Calculated change in volume per atom and density of states near the Fermi level for point defects in crystals that contain niobium

The table lists change in volume per atom and density of states near the Fermi level for 8 point defects in crystals that contain niobium. All values were calculated with PBE+D3(BJ) in VASP 6.6.1.

| crystal | crystal structure | defect | change in volume (%) | DOS within 0.4 eV of the Fermi level (states/eV per atom) |
|---|---|---|---|---|
| NbW2MoS8 | Cm | 12.5% P | −1.30 | 0.4 |
| TaNbTe2Se2 | P-6m2 | V-doped, cell of 24 atoms | −0.73 | 0.7 |
| NbWSe3S | P3m1 | P-doped, cell of 24 atoms | −0.48 | 0.5 |
| NbSn2S6 | P-3m1 | As-doped, cell of 36 atoms | 0.08 | 0.2 |
| ZrNbTeS3 | P3m1 | Sc-doped, cell of 24 atoms | 0.13 | 0.7 |
| Hf2NbTe4S2 | P3m1 | Se-doped, cell of 36 atoms | 0.47 | 0.5 |
| NbSbS4 | P3m1 | Zr-doped, cell of 24 atoms | 1.91 | 0.5 |
| NbSe2 | CdI2 type | 25% Bi | 11.19 | 0.4 |

Knowing the density of states near the Fermi level of a crystal here says little about its change in volume per atom. No crystal here exceeds NbSe2 with 25% Bi in change in volume per atom, at 11.19 %. None falls below NbW2MoS8 with 12.5% P, at −1.30 %.